Computed minimum direct gaps for crystals of three elements

Using PBEsol+D3 in GPAW 26.7.0, we calculated the minimum direct gaps of 14 crystals of three elements, and the results are collected in the table below. The structures used here come from an earlier relaxation with PBEsol, a different method from the one used for the values. The mean atomic mass needs no calculation of this kind, as it follows from the formula alone.

| crystal | structure | minimum direct gap (eV) | mean atomic mass (u) |
|---|---|---|---|
| GaCuSe2 | I-42d | 0.1 | 72.80 |
| Al2SbAs | P-4m2 | 0.7 | 62.66 |
| CdSe4S | Pmn2_1 | 0.7 | 76.73 |
| Ga4As3P | Amm2 | 0.8 | 66.83 |
| SiSnSe4 | C2 | 0.9 | 77.11 |
| Cu4SeO | P-43m | 1.1 | 58.19 |
| K4BeP2 | R-3m | 1.2 | 32.48 |
| CaMg2Sb2 | P-3m1 | 1.4 | 66.44 |
| MgZnSe2 | P-4m2 | 1.8 | 61.91 |
| K6SeS2 | I4/mmm | 2.3 | 41.96 |
| AlInO3 | P6_3/mmc | 2.6 | 37.96 |
| Na3BS3 | C2/c | 2.6 | 25.14 |
| CdCO3 | R-3c | 3.7 | 34.48 |
| Mg2SiO4 | P-3m1 | 4.7 | 20.10 |

As a loose trend, the mean atomic mass is lower in those crystals whose minimum direct gap is larger. The trend is not without exceptions. The minimum direct gap of K6SeS2 is larger than that of K4BeP2, 2.3 eV compared with 1.2 eV, but the mean atomic mass of K6SeS2 is higher: 41.96 u against 32.48 u.

A further exception comes from SiSnSe4 and Al2SbAs. The minimum direct gap of SiSnSe4 is larger, 0.9 eV compared with 0.7 eV, but its mean atomic mass of 77.11 u is higher than the 62.66 u found for Al2SbAs. For minimum direct gap, Mg2SiO4 sits at the upper end of the table with 4.7 eV and GaCuSe2 at the lower end with 0.1 eV.